Films that contain silicon: surface energy and mean nearest-neighbour distance

Below are calculated values of the surface energy and mean nearest-neighbour distance for 16 films that contain silicon. The method throughout was PET-OMAD-S, run in UPET.

| crystal | crystal structure | film | surface energy (J/m²) | mean nearest-neighbour distance (Å) |
|---|---|---|---|---|
| BaSi2(11-20) | P6/mmm | 4.1 Å | 0.6 | 2.7010 |
| ZrSi2(001) | Cmcm | 5.5 Å | 1.8 | 2.5206 |
| VSi2(0001) | P6_222 | 4.2 Å | 2.2 | 2.4175 |
| TiIrSi2(010) | P2_1/m | 8.0 Å | 1.6 | 2.4045 |
| ZrHfSi4(010) | Amm2 | 3.7 Å | 2.0 | 2.4644 |
| NbSi2(0001) | P6_222 | 11.0 Å | 2.1 | 2.5497 |
| Si3GeC2(110) | C222_1 | 9.1 Å | 1.5 | 2.0005 |
| SrSi(001) | Cmcm | 12.2 Å | 0.7 | 2.8000 |
| NiSi(010) | Pmmn | 6.5 Å | 1.9 | 2.2990 |
| Ni2Si(100) | Pnma | 4.9 Å | 2.1 | 2.2888 |
| Ta2Si(101) | I4/mcm | 5.8 Å | 2.7 | 2.5511 |
| SiO2(0001) | P3_221 | 5.5 Å | 2.4 | 1.5772 |
| Si2Sn(110) | I4_1/amd | 7.0 Å | 1.1 | 2.4787 |
| NbW2Si6(001) | Fmmm | 13.7 Å | 2.3 | 2.5774 |
| HfTiSi2(11-20) | R-3m | 7.6 Å | 2.1 | 2.6004 |
| MoSiC2(11-20) | P6_3mc | 4.7 Å | 1.9 | 1.8600 |

- As far as this table goes, knowing the mean nearest-neighbour distance of a crystal tells one little about its surface energy.
- Surface energy runs from 0.6 J/m² for BaSi2(11-20) up to 2.7 J/m² for Ta2Si(101).
- Although the mean nearest-neighbour distance of ZrHfSi4(010) (2.4644 Å) is close to that of Si2Sn(110) (2.4787 Å), the surface energy is quite different, 2.0 J/m² for ZrHfSi4(010) and 1.1 J/m² for Si2Sn(110).